For 8 crystals that contain platinum we calculated maximum zone-centre phonon frequency without LO shift, degree of spin polarisation near the Fermi level and net spin moment per atom with r2SCAN, using the unnamed plane-wave code, and collected the results in the table.

```
crystal     structure  max. phonon at Γ, no LO shift (cm⁻¹)  degree of spin polarisation (%)  net moment per atom (μB)
FePt3      Cu3Au type                                186.62                             21.2                      1.21
MnPtSn   half-Heusler                                177.19                             22.7                      1.32
MnPt        CsCl type                                204.38                             31.8                      2.29
FeCoPt2        P4/mmm                                230.13                             35.3                      1.49
FePt2          I4/mmm                                263.10                             42.2                      1.28
V2Zn5Pt          C222                                252.03                             43.5                      0.52
Ti2VPt        Heusler                                248.68                             67.8                      0.25
Ni2Pt          I4/mmm                                252.09                             69.0                      0.62
```

For the maximum zone-centre phonon frequency without LO shift, the two ends of the table are MnPtSn at 177.19 cm⁻¹ and FePt2 at 263.10 cm⁻¹. Crystals with a higher degree of spin polarisation near the Fermi level mostly have a higher maximum zone-centre phonon frequency without LO shift as well. An exception appears with Ti2VPt (degree of spin polarisation near the Fermi level 67.8 %, maximum zone-centre phonon frequency without LO shift 248.68 cm⁻¹) and FePt2 (degree of spin polarisation near the Fermi level 42.2 %, maximum zone-centre phonon frequency without LO shift 263.10 cm⁻¹): the crystal with the higher degree of spin polarisation near the Fermi level, Ti2VPt, has the lower maximum zone-centre phonon frequency without LO shift.